Data brief: elastic constant C12 and mean nearest-neighbour distance of crystals of space group I4/mmm

The table lists elastic constant C12 and mean nearest-neighbour distance for 8 crystals of space group I4/mmm. All values were calculated with SevenNet-l3i5 in SevenNet.

```
crystal	C12 (GPa)	mean nearest-neighbour distance (Å)
ZrHfTi2N4	149.38	2.20
AlPd7	163.94	2.74
Eu3In2O5F2	99.99	2.30
AlNi2Se2	47.27	2.52
YSc2AlN4	92.98	2.15
YSc2InN4	99.74	2.31
Li5Br4Cl	14.13	2.65
YSc2GaN4	92.81	2.18
```

There is no clear pattern between the elastic constant C12 and the mean nearest-neighbour distance in this data. AlPd7 has the highest elastic constant C12 in the table: 163.94 GPa. Li5Br4Cl has the lowest: 14.13 GPa. Take YSc2AlN4 92.98 GPa, YSc2GaN4 92.81 GPa, YSc2InN4 99.74 GPa. Only one element differs, each a row further down the same group. The elastic constant C12 shows no steady trend.